**Comparison of mean nearest-neighbour distance, elastic constant C44 and elastic constant C12 across crystals with the Heusler structure**

This page collects the mean nearest-neighbour distance, elastic constant C44 and elastic constant C12 of 6 crystals with the Heusler structure, as calculated with BEEF-vdW in VASP 6.6.1.

| crystal | mean nearest-neighbour distance (Å) | C44 (GPa) | C12 (GPa) |
|---|---|---|---|
| CuPd2Ge | 2.6712 | 53.4 | 130.35 |
| TaCuRu2 | 2.6684 | 117.5 | 196.06 |
| FeCo2Pb | 2.6634 | 58.0 | 110.67 |
| InFeCo2 | 2.5990 | 88.1 | 125.78 |
| GaFeCo2 | 2.4826 | 130.2 | 151.53 |
| ZnFeCo2 | 2.4796 | 131.8 | 148.28 |

In this set, ZnFeCo2 has the smallest mean nearest-neighbour distance, at 2.4796 Å, and CuPd2Ge the largest mean nearest-neighbour distance, at 2.6712 Å. A larger mean nearest-neighbour distance tends to go with a lower elastic constant C44, although not in every case. This does not hold for TaCuRu2 and FeCo2Pb. The mean nearest-neighbour distance of TaCuRu2 is larger (2.6684 Å against 2.6634 Å), but its elastic constant C44 of 117.5 GPa is higher than the 58.0 GPa of FeCo2Pb.